## Table of birefringence and minimum direct gap for crystals of space group R-3c that contain fluorine

The table below lists the birefringence and minimum direct gap of 6 crystals of space group R-3c that contain fluorine, calculated with PBEsol in VASP 6.6.1. Unlike the other columns, the mean atomic mass requires no calculation, as it is fixed by the formula.

```
crystal    birefringence, extraordinary less ordinary index  minimum direct gap (eV)  mean atomic mass (u)
InF3                                                   0.02                     4.19                    43
GaF3                                                   0.01                     4.99                    32
ScF3                                                   0.00                     6.23                    25
YF3                                                    0.00                     7.33                    36
AlF3                                                   0.00                     7.78                    21
KBe2BO3F2                                             −0.09                     6.16                    17
```

The highest birefringence in the table belongs to InF3, at 0.02, and the lowest to KBe2BO3F2, at -0.09. Crystals with a higher mean atomic mass generally have a higher birefringence as well, although the trend is not without exceptions. YF3 and GaF3 go against this tendency. YF3 has the higher mean atomic mass (36 u against 32 u), yet its birefringence is lower (0.00 against 0.01). Along AlF3 0.00, GaF3 0.01, InF3 0.02, one element moves down its group and the birefringence grows at each step.